# A comparison of elastic constant C12, mean nearest-neighbour distance and Debye temperature for crystals with the half-Heusler structure

This table gives calculated values of the elastic constant C12, mean nearest-neighbour distance and Debye temperature for 9 crystals with the half-Heusler structure, with every calculation done in VASP at the PBE level.

\begin{tabular}{lrrr}
\hline
crystal & C12 (GPa) & mean nearest-neighbour distance (Å) & elastic Debye temperature (K) \\
\hline
CaMgGe & 15.8 & 2.941 & 348 \\
DyPtBi & 55.1 & 2.935 & 178 \\
ScNiSb & 57.8 & 2.650 & 392 \\
MgPtSb & 68.8 & 2.750 & 238 \\
AlGaAu & 74.4 & 2.644 & 215 \\
ScPdSb & 76.3 & 2.763 & 306 \\
TaFeSb & 100.4 & 2.578 & 358 \\
HfPtGe & 121.8 & 2.672 & 272 \\
MnPtSi & 127.2 & 2.515 & 232 \\
\hline
\end{tabular}

The two ends of the range of mean nearest-neighbour distance are CaMgGe, with the largest mean nearest-neighbour distance of 2.941 Å, and MnPtSi, with the smallest mean nearest-neighbour distance of 2.515 Å. In most cases, the crystals with a larger mean nearest-neighbour distance are the ones whose elastic constant C12 is lower, so the two properties tend to change in opposite directions. When ScPdSb and ScNiSb are compared, the tendency is reversed: ScPdSb has the larger mean nearest-neighbour distance, 2.763 Å against 2.650 Å, yet its elastic constant C12 is higher, 76.3 GPa against 57.8 GPa. Another case that goes against the trend involves HfPtGe and AlGaAu, where the mean nearest-neighbour distance of HfPtGe (2.672 Å) is larger than that of AlGaAu (2.644 Å), while the elastic constant C12 of HfPtGe, at 121.8 GPa, is higher than that of AlGaAu, at 74.4 GPa.